### Progress table: elastic constant C12, elastic constant C44 and formation energy of crystals that contain gallium

Below are the elastic constant C12, elastic constant C44 and formation energy for 10 crystals that contain gallium. I obtained every value from PBE+D3(BJ) calculations run in GPAW.

```
crystal             C12 (GPa)  C44 (GPa)  formation energy (eV/atom)
GaSe (P6_3mc)            25.2        9.8                       -0.57
GaInSeS (P-3m1)          24.5       10.0                       -0.55
GaInS2 (P-3m1)           27.1       10.1                       -0.64
Ga4Te3Se (P3m1)          19.4       10.1                       -0.36
GaIn3Se4 (P3m1)          22.8       11.1                       -0.49
GaIn5Se5S (P3m1)         22.3       11.1                       -0.51
Li5GaTeN2 (P4/mmm)       16.2       11.8                       -0.48
GaSb (zinc blende)       37.0       38.8                       -0.12
GaIn3P4 (P-43m)          55.1       46.9                       -0.24
Al2GaAs2P (I-4m2)        31.2       55.5                       -0.42
```

As far as I can see, the elastic constant C44 tends to follow the formation energy: where the formation energy is higher, the elastic constant C44 is usually higher too. The trend does not hold for Ga4Te3Se and GaIn3Se4. Although the formation energy of Ga4Te3Se is higher (-0.36 eV/atom compared with -0.49 eV/atom), its elastic constant C44 of 10.1 GPa is lower than the 11.1 GPa of GaIn3Se4.

GaSb and Al2GaAs2P break the tendency as well. In my results GaSb has the higher formation energy, -0.12 eV/atom against -0.42 eV/atom for Al2GaAs2P, while its elastic constant C44 of 38.8 GPa is lower than the 55.5 GPa I obtained for Al2GaAs2P. The 3 crystals that contain sulfur have a mean formation energy of -0.57 eV/atom, while the others average -0.38 eV/atom.